**Table of band gaps for crystals that contain sulfur**

Band gaps of 8 crystals that contain sulfur, from HSE06@PBE calculations in GPAW 26.7.0. Prior structure relaxation: rev-vdW-DF2. Mean atomic mass: from the formula, not from the calculations.

| crystal | structure | mean atomic mass (u) | band gap (eV) |
|---|---|---|---|
| Pb2SeS | R-3m | 131.36 | 0.72 |
| GeSnPb2S4 | Pm | 91.75 | 1.25 |
| Hf3Se2S4 | P3m1 | 91.29 | 1.34 |
| PtSnSe2S2 | P3m1 | 89.31 | 0.84 |
| Sn4SeS3 | Imm2 | 81.25 | 0.64 |
| ZnSnSeS | P-6m2 | 73.78 | 1.88 |
| Ge2SeS | P2_1/c | 64.07 | 1.40 |
| Sn3SO6 | P2_1/m | 48.42 | 3.12 |

- The largest band gap belongs to Sn3SO6 at 3.12 eV, the smallest band gap to Sn4SeS3 at 0.64 eV.
- Mostly, a crystal with a higher mean atomic mass has a smaller band gap.
- An exception is GeSnPb2S4: its mean atomic mass is higher than that of Sn4SeS3 (91.75 u against 81.25 u), yet its band gap is larger (1.25 eV against 0.64 eV).